The volume per atom and density below were calculated for 9 crystals that contain silver with SevenNet-0, using SevenNet. Mean atomic mass comes from the formula, not from the calculations.

<table>
<tr><th>crystal</th><th>structure</th><th>volume per atom (Å³)</th><th>density (g/cm³)</th><th>mean atomic mass (u)</th></tr>
<tr><td>AgW</td><td>CsCl type</td><td>16.95</td><td>14.286</td><td>145.86</td></tr>
<tr><td>Ag3Ru7</td><td>P-6m2</td><td>15.14</td><td>11.309</td><td>103.11</td></tr>
<tr><td>Ni4Ag5Sn3</td><td>P3m1</td><td>16.57</td><td>9.439</td><td>94.19</td></tr>
<tr><td>Ag4Br3Cl</td><td>Pm-3m</td><td>24.45</td><td>5.998</td><td>88.33</td></tr>
<tr><td>YAgAs2</td><td>P4/nmm</td><td>20.80</td><td>6.918</td><td>86.66</td></tr>
<tr><td>Ag6AsNO8</td><td>P23</td><td>14.44</td><td>6.210</td><td>54.01</td></tr>
<tr><td>NaAgO</td><td>half-Heusler</td><td>15.45</td><td>5.260</td><td>48.95</td></tr>
<tr><td>CrAgO2</td><td>C2/m</td><td>12.66</td><td>6.292</td><td>47.97</td></tr>
<tr><td>CaAgO2</td><td>Cmme</td><td>13.75</td><td>5.433</td><td>44.99</td></tr>
</table>

Density ranges from 5.260 g/cm³ for NaAgO to 14.286 g/cm³ for AgW. The mean atomic mass is mostly higher where the density is higher. CrAgO2 and Ag4Br3Cl break the pattern. The density of CrAgO2 is higher (6.292 g/cm³ against 5.998 g/cm³), but its mean atomic mass is lower (47.97 u against 88.33 u). The volume per atom explains it. Each atom of Ag4Br3Cl occupies 24.45 Å³, against 12.66 Å³ in CrAgO2, enough to make Ag4Br3Cl the less dense of the two although its atoms are heavier. The 4 crystals that contain oxygen have a mean density of 5.799 g/cm³. The others average 9.590 g/cm³.